# Density of states near the Fermi level and defect formation energy across point defects in crystals that contain barium

For 11 point defects in crystals that contain barium, the table gives density of states near the Fermi level and defect formation energy. Everything in it was computed with PBEsol in VASP 6.6.1.

```
crystal,crystal structure,defect,DOS within 0.4 eV of the Fermi level (states/eV per atom),defect formation energy (eV)
Ba2TiMoO6,P4/mmm,"O vacancy (next to 1 Mo and 1 Ti), cell of 29 atoms",0.288,5.5
Ba2NbFeO6,P4/mmm,"O vacancy (next to 2 Nb), cell of 29 atoms",0.279,5.4
BaIr2B2,I4/mmm,"Ba vacancy, cell of 24 atoms",0.303,3.1
BaIn4,I4/mmm,"Ba vacancy, cell of 24 atoms",0.331,2.9
BaZn2As2,I4/mmm,"As-on-Zn antisite, cell of 25 atoms",0.163,2.0
Ba2TiTaO6,P4/mmm,"H interstitial, cell of 31 atoms",0.173,1.7
BaRu2P2,I4/mmm,"B interstitial, cell of 26 atoms",0.368,1.4
BaMn2As2,I4/mmm,"Mn vacancy, cell of 24 atoms",0.464,1.2
Ba2IrO4,I4/mmm,"Ir vacancy, cell of 34 atoms",0.558,0.6
BaSn3,P6_3/mmc,"Sn vacancy, cell of 23 atoms",0.439,0.6
Ba3Sr,Fm-3m,"Sr-on-Ba antisite (next to 8 Ba), cell of 32 atoms",1.427,-0.1
```

Going up in density of states near the Fermi level, the defect formation energy mostly goes down: a higher density of states near the Fermi level tends to come with a lower defect formation energy. The O vacancy in Ba2TiMoO6 and the As-on-Zn antisite in BaZn2As2 go against it. The density of states near the Fermi level of the O vacancy in Ba2TiMoO6 is higher than that of the As-on-Zn antisite in BaZn2As2 (0.288 states/eV per atom and 0.163 states/eV per atom), but the defect formation energy of the O vacancy in Ba2TiMoO6 is higher: 5.5 eV compared with 2.0 eV. The Ba vacancy in BaIr2B2 and the H interstitial in Ba2TiTaO6 are another exception: the Ba vacancy in BaIr2B2 has the higher density of states near the Fermi level (0.303 states/eV per atom against 0.173 states/eV per atom), but its defect formation energy is higher (3.1 eV against 1.7 eV). Split the table by whether the crystals contain oxygen: the 4 that do average 3.3 eV in defect formation energy, the others 1.6 eV. Of all the crystals listed, the O vacancy in Ba2TiMoO6 has the highest defect formation energy and the Sr-on-Ba antisite in Ba3Sr the lowest defect formation energy: 5.5 eV and -0.1 eV, respectively. For the defect energies, the atoms are taken from or given to the pure elements, and the defects carry no charge.